## Sheets that contain iodine compared by energy above the bulk, layer spacing and mean nearest-neighbour distance

For 11 sheets that contain iodine, we calculated the energy above the bulk, layer spacing and mean nearest-neighbour distance with MACE-MPA-0+D3(BJ), using MACE 0.3.16. The results are collected in the table that follows.

| crystal | form | energy above the bulk (J/m²) | layer spacing (Å) | mean nearest-neighbour distance (Å) |
|---|---|---|---|---|
| NiI2 | 4 layers | 0.336 | 6.49 | 2.70 |
| NiICl | 2 layers | 0.307 | 6.30 | 2.53 |
| Ag4I2BrCl | 2 layers | 0.302 | 5.99 | 2.75 |
| InAgI4 | 2 layers | 0.264 | 6.62 | 2.93 |
| AgI | 2 layers | 0.264 | 6.43 | 2.90 |
| CdI2 | 2 layers | 0.233 | 6.77 | 3.01 |
| MgI2 | 2 layers | 0.216 | 6.86 | 2.92 |
| Mg4I5Br3 | 2 layers | 0.204 | 6.76 | 2.79 |
| HgI2 | 5 layers | 0.203 | 6.17 | 2.85 |
| PbI2 | 2 layers | 0.185 | 7.02 | 3.25 |
| SbAsI3Cl3 | 2 layers | 0.163 | 6.32 | 2.58 |

The largest layer spacing belongs to PbI2 (7.02 Å), while Ag4I2BrCl has the smallest (5.99 Å). There is a general tendency in the table for a larger layer spacing to go along with a larger mean nearest-neighbour distance. One exception is NiI2. Its layer spacing of 6.49 Å is larger than the 6.17 Å of HgI2, but its mean nearest-neighbour distance, at 2.70 Å, is smaller than that of HgI2, at 2.85 Å.